Density and elastic constant C44 of crystals of space group Pn-3m

This page collects calculated density and elastic constant C44 for 6 crystals of space group Pn-3m. The calculations were carried out in UPET at the PET-MAD-S 1.6 level.

```
crystal  density (g/cm³)  C44 (GPa)
Na2O                1.67      12.36
Au2S                9.50       8.08
Cu2O                6.23       7.35
Hg3As2              9.18       8.42
Au2O               12.86       0.75
Hg3Bi2              9.86       2.06
```

Elastic constant C44 and density tend to run in opposite directions: where the elastic constant C44 is higher, the density is mostly lower. This does not hold for every pair. Au2S has a higher elastic constant C44 than Cu2O (8.08 GPa against 7.35 GPa), but a higher density (9.50 g/cm³ against 6.23 g/cm³). For Na2O, an elastic constant C44 of 12.36 GPa is calculated, which is the highest in the table. The lowest elastic constant C44 is that of Au2O, 0.75 GPa.